## Status of the density of states near the Fermi level, Fermi velocity and mean nearest-neighbour distance calculations for crystals of two elements

So far I have finished 7 crystals of two elements. The table shows their density of states near the Fermi level, Fermi velocity and mean nearest-neighbour distance, all calculated with PBEsol in ABINIT.

```
crystal  structure  DOS within 0.2 eV of the Fermi level (states/eV per atom)  mean Fermi velocity (×10⁵ m/s)  mean nearest-neighbour distance (Å)
LuY        WC type                                                      1.768                             2.9                                3.411
ZrCu     CsCl type                                                      1.359                             3.0                                2.794
InSb        P4/mmm                                                      0.534                            10.9                                3.022
SiPb         I-4m2                                                      0.465                            11.9                                2.860
CdTe     rock salt                                                      0.448                             5.9                                3.000
AlNi          C2/m                                                      0.381                             4.9                                2.441
AlP       P6_3/mmc                                                      0.167                             4.1                                2.350
```

I find the largest mean nearest-neighbour distance for LuY, at 3.411 Å, and the smallest mean nearest-neighbour distance for AlP, at 2.350 Å. As far as I can see, the density of states near the Fermi level tends to follow the mean nearest-neighbour distance: where the mean nearest-neighbour distance is larger, the density of states near the Fermi level is usually higher too. The trend fails for CdTe and ZrCu. CdTe leads in mean nearest-neighbour distance, 3.000 Å to 2.794 Å, and yet its density of states near the Fermi level of 0.448 states/eV per atom is lower than the 1.359 states/eV per atom of ZrCu.